**Results for elemental crystals: Debye temperature and elastic constant C11**

Calculated values of Debye temperature and elastic constant C11 are reported here for 6 elemental crystals. All calculations used PBE+D3 as implemented in CP2K.

| crystal | structure | elastic Debye temperature (K) | C11 (GPa) |
|---|---|---|---|
| As | Pm-3m | 318 | 180 |
| Ge | diamond | 339 | 103 |
| Sn | I4/mmm | 120 | 60 |
| Te | P3_221 | 194 | 52 |
| Te | P3_121 | 185 | 47 |
| In | I4/mmm | 97 | 47 |

Ge has the highest Debye temperature, at 339 K. In has the lowest, at 97 K. Crystals with a higher Debye temperature tend to have a higher elastic constant C11 as well. Compared with As, Ge has a higher Debye temperature (339 K against 318 K) but a lower elastic constant C11 (103 GPa against 180 GPa), contrary to the tendency.